The table below lists the band gaps of 11 crystals that contain scandium, which I calculated with HSE06 in VASP. Unlike the other values, the mean atomic mass follows from the chemical formula and not from the calculations.

| crystal | mean atomic mass (u) | band gap (eV) |
|---|---|---|
| ScN (rock salt) | 29.48 | 0.90 |
| Sc2AlInN4 (P4mm) | 35.97 | 1.28 |
| ScCuSe2 (R-3m) | 66.61 | 2.00 |
| KScS2 (R-3m) | 37.04 | 2.83 |
| ScZn2PN4 (I-4) | 32.84 | 3.40 |
| ScAgO2 (P6_3/mmc) | 46.21 | 3.61 |
| ScVO4 (I4_1/a) | 26.65 | 4.11 |
| ScAl3N4 (P-43m) | 22.74 | 4.50 |
| Ca2ScTaO6 (Fm-3m) | 40.21 | 4.76 |
| La2ScInO6 (P2_1/c) | 53.36 | 5.26 |
| La2ScInO6 (C2/m) | 53.36 | 5.75 |

I can make out no clear relation between band gap and mean atomic mass in this table.